What follows are the calculated mean nearest-neighbour distance and energy above the bulk of 15 sheets that contain sulfur. The method was PBE+D3(BJ), and the program was VASP.

\begin{tabular}{lrrr}
\hline
crystal & form & mean nearest-neighbour distance (Å) & energy above the bulk (J/m²) \\
\hline
SiSeS & 4 layers & 2.371 & 0.40 \\
Al2SeS & 3 layers & 2.382 & 0.29 \\
TaIrS4 & 2 layers & 2.393 & 0.52 \\
W5Se4S6 & 2 layers & 2.438 & 0.57 \\
Ga2InSe2S & 2 layers & 2.443 & 0.30 \\
HfNbS4 & 3 layers & 2.486 & 0.54 \\
HfPtSe3S & single layer & 2.515 & 0.49 \\
HfPtTe2S2 & 2 layers & 2.528 & 0.55 \\
NbSn3S8 & single layer & 2.529 & 0.36 \\
HfSn2S6 & 2 layers & 2.561 & 0.35 \\
Zr2Sn2Se3S5 & single layer & 2.563 & 0.37 \\
In2SeS & 3 layers & 2.598 & 0.30 \\
Sn4Se5S3 & single layer & 2.646 & 0.35 \\
Zr2TeSe2S & 2 layers & 2.651 & 0.45 \\
HfSnTe3S & 2 layers & 2.747 & 0.38 \\
\hline
\end{tabular}

For this set of crystals, the mean nearest-neighbour distance does not track the energy above the bulk. The mean nearest-neighbour distance is largest for HfSnTe3S (2.747 Å) and smallest for SiSeS (2.371 Å).